We calculated the surface energy and mean nearest-neighbour distance of 8 films with (001) faces with MACE-MPA-0+D3(BJ), using MACE 0.3.16, and collect the values below.

```
crystal      crystal structure    film  surface energy (J/m²)  mean nearest-neighbour distance (Å)
ThGeO4(001)             I4_1/a   8.6 Å                    1.1                               1.8759
AlN(001)             rock salt   4.0 Å                    1.9                               2.0066
Na2S(001)                 Pnma   4.2 Å                    0.6                               2.6443
Al2O3(001)                C2/m  21.9 Å                    1.7                               1.7821
GeO2(001)             P4_12_12   5.4 Å                    1.5                               1.7146
YTaO4(001)              P2_1/c   7.5 Å                    1.3                               1.9656
LiMgN(001)                Pnma  10.0 Å                    2.2                               2.0205
ZrSiO4(001)             I4_1/a   5.2 Å                    1.2                               1.7430
```

No crystal in the table exceeds the mean nearest-neighbour distance of Na2S(001), and none falls below that of GeO2(001). Knowing the surface energy of a crystal here says little about its mean nearest-neighbour distance.